For 12 crystals of two elements, the density and isotopically pure lattice thermal conductivity at 300 K given here were computed at the PET-MAD-S 1.6 level using UPET. The mean atomic mass given in the table is derived from the composition alone.

```
crystal	structure	density (g/cm³)	lattice thermal conductivity at 300 K, single isotopes (W/(m K))	mean atomic mass (u)
SrTe	rock salt	4.8	9.97	108
CdAs2	I4_122	5.7	3.11	87
AlSb	P4_2/mnm	4.0	18.84	74
La2O3	R-3	5.8	3.65	65
SiGe	zinc blende	3.9	200.14	50
SrF2	fluorite	4.3	8.94	42
Si11Sn	P3m1	2.8	54.08	36
ZnF2	rutile	5.0	7.35	34
ZnO2	Pa-3	5.6	11.36	32
MgF2	rutile	3.2	22.70	21
MgO	wurtzite	2.8	103.94	20
MgO2	Pa-3	3.3	37.48	19
```

The highest isotopically pure lattice thermal conductivity at 300 K in the table belongs to SiGe (200.14 W/(m K)), and the lowest to CdAs2 (3.11 W/(m K)). Crystals with a higher density tend to have a lower isotopically pure lattice thermal conductivity at 300 K, although the trend is not without exceptions. SiGe and Si11Sn run counter to this tendency. SiGe has the higher density of the two, 3.9 g/cm³ against 2.8 g/cm³, but a higher isotopically pure lattice thermal conductivity at 300 K, 200.14 W/(m K) against 54.08 W/(m K).